Computed formation energy, shear modulus and density in crystals of space group F-43m

For 11 crystals of space group F-43m I calculated the formation energy, shear modulus and density with PET-OMat-S, using UPET, and the following table sets out the results.

```
crystal	formation energy (eV/atom)	shear modulus (GPa)	density (g/cm³)
CsRbSnBr6	-1.38	3.77	3.91
VAl4HgSe8	-0.64	24.89	5.12
AlGa6InSb8	-0.13	26.45	5.16
LiNdMgHg	-0.25	9.56	6.44
GdMgFe4	0.03	47.46	7.46
ScZrPd4	-0.61	60.38	8.89
ZnNiCuPd	-0.22	41.38	9.49
LiInCuAu	-0.29	22.55	9.96
Co4WMo	0.02	123.63	11.90
ErNi4Re	-0.05	44.80	12.07
ScZrPt4	-0.90	89.91	14.37
```

At one end of the range in shear modulus stands Co4WMo with 123.63 GPa, at the other CsRbSnBr6 with 3.77 GPa. Broadly, I see shear modulus and density rising and falling together here, in the sense that a higher shear modulus tends to come with a higher density. Compare GdMgFe4 and LiInCuAu. The shear modulus is 47.46 GPa for GdMgFe4 and 22.55 GPa for LiInCuAu, the density 7.46 g/cm³ and 9.96 g/cm³. Here the crystal with the higher shear modulus has the lower density, contrary to the trend.